Calculated band gaps for crystals that contain indium

For 7 crystals that contain indium, the table reports the band gaps. These are calculated values: SIESTA was used with vdW-DF-cx throughout. The calculations use structures that had first been relaxed with r2SCAN. The mean atomic mass needs no calculation. It is given by the formula of each crystal.

```
crystal	structure	mean atomic mass (u)	band gap (eV)
In2Ag	I4/mcm	113	0.00
InAu2BiO4	P-3m1	98	0.21
Al2In2AsP3	Cm	56	1.37
In3Ag2Au3Pd4	P-3m1	131	0.00
Sc2Ga2InN5	Immm	41	1.21
In2BBi2P	I-4m2	115	0.00
Y6ScInN8	P2/m	50	0.43
```

There is a tendency, with some exceptions, for the mean atomic mass to be lower in crystals where the band gap is larger. Compare Al2In2AsP3 with Sc2Ga2InN5. Although Al2In2AsP3 has the larger band gap (1.37 eV, against 1.21 eV for Sc2Ga2InN5), its mean atomic mass of 56 u is higher than the 41 u of Sc2Ga2InN5.